For 8 crystals that contain calcium, the mean nearest-neighbour distance, band gap and density given below were obtained from PBE calculations performed in CP2K. Band gaps from PBE are as a rule smaller than the measured values.

```
crystal        structure  mean nearest-neighbour distance (Å)  band gap (eV)  density (g/cm³)
Ca3PN              Pm-3m                                 2.56          0.798              2.6
Ca2SnS4             Ama2                                 2.54          2.334              3.0
CaTiMoO6            P312                                 1.99          2.578              4.0
CaTe           rock salt                                 3.19          1.590              4.3
CaIn2As2        P6_3/mmc                                 2.81          0.000              5.0
BaCaTi4Pb2O12       Amm2                                 2.00          2.124              5.9
CaAu2Si2          I4/mmm                                 2.62          0.000              8.5
CaReBiSb          I4/mmm                                 2.98          0.000              9.2
```

A larger band gap generally goes with a smaller mean nearest-neighbour distance in this set. CaTe and CaAu2Si2 run counter to this trend. The band gap is 1.590 eV for CaTe and 0.000 eV for CaAu2Si2, whereas the mean nearest-neighbour distance is 3.19 Å and 2.62 Å, so that the mean nearest-neighbour distance of CaTe is larger despite its larger band gap.